Below are 13 films with (110) faces with their ionisation energy, electron affinity and band gap, calculated with r2SCAN using VASP 6.6.1. The structures come from an earlier relaxation with LDA.

```
crystal          crystal structure                    film  ionisation energy (eV)  electron affinity (eV)  band gap (eV)
CsCl(110)                CsCl type                   8.4 Å                     5.7                    0.45            5.2
RbBr(110)                CsCl type                  22.4 Å                     5.5                    0.75            4.7
CsKO(110)             half-Heusler                  11.7 Å                     2.2                    0.77            1.4
SrO(110)                 rock salt                   7.2 Å                     3.2                    0.95            2.3
Na2S(110)             antifluorite                  20.3 Å                     4.8                    1.84            3.0
ScAlN2(110)                 P4/mmm                  12.8 Å                     3.7                    2.07            1.6
ZrHfO4(110)                 I4_1/a                   3.5 Å                     6.3                    2.08            4.2
CdTe(110)              zinc blende                  11.4 Å                     5.4                    3.59            1.9
SnPb2TeSe2(110)             I4/mmm                   9.2 Å                     4.0                    3.60            0.4
InSb(110)              zinc blende                  13.7 Å                     4.7                    3.82            0.9
AlSb(110)              zinc blende                  10.8 Å                     5.1                    4.35            0.7
TiO2(110)                 P4_2/mnm                   9.7 Å                     7.8                    5.99            1.8
CsAg2Cl3(110)                    –  8 Å, Ag at the surface                     7.2                    6.00            1.2
```

The band gap mostly goes down as the electron affinity goes up. ZrHfO4(110) and CsKO(110) go against this. ZrHfO4(110) has the larger electron affinity (2.08 eV against 0.77 eV), yet its band gap is larger (4.2 eV against 1.4 eV).